### Density, longitudinal speed of sound, Debye temperature and elastic constant C44 of crystals that contain tellurium: Calculated Values

Calculated with MACE-MPA-0 in MACE, the density, longitudinal speed of sound, Debye temperature and elastic constant C44 of 12 crystals that contain tellurium are collected in the table below.

| crystal | structure | density (g/cm³) | longitudinal speed of sound (km/s) | elastic Debye temperature (K) | C44 (GPa) |
|---|---|---|---|---|---|
| HgCdTe2 | P4/mmm | 8.024 | 2.8 | 152 | 13.60 |
| MgHgTe2 | P6_3mc | 5.560 | 3.1 | 157 | 10.82 |
| Cd6TeSe3S2 | P3m1 | 5.099 | 3.4 | 174 | 11.56 |
| Cd2TeS | R3m | 5.102 | 3.4 | 174 | 11.88 |
| LiAgTe | half-Heusler | 5.524 | 3.1 | 179 | 17.71 |
| Bi2TeO6 | R-3 | 7.204 | 2.4 | 180 | 21.53 |
| ZnSn4Te5 | I4/mmm | 6.281 | 3.1 | 182 | 11.24 |
| MgZn2CdTe4 | P3m1 | 4.929 | 3.5 | 187 | 13.10 |
| CuTeCN | R3m | 3.773 | 3.8 | 205 | 9.33 |
| Mg3Te2Se | I-4m2 | 3.557 | 4.1 | 209 | 18.70 |
| Sc6TiTe2 | P-62m | 4.528 | 4.4 | 270 | 41.22 |
| BaTeO4 | I4_1/a | 5.068 | 4.2 | 279 | 22.52 |

At 8.024 g/cm³, the density of HgCdTe2 is the highest in the set, and at 3.557 g/cm³, that of Mg3Te2Se is the lowest. In most pairs, the crystal with the higher density has the lower longitudinal speed of sound. Compare Sc6TiTe2 with Mg3Te2Se: the density is 4.528 g/cm³ against 3.557 g/cm³, while the longitudinal speed of sound is 4.4 km/s against 4.1 km/s, so Sc6TiTe2 has the higher longitudinal speed of sound despite the higher density.

These calculations say nothing about whether each crystal can be made, and some of them exist only on paper.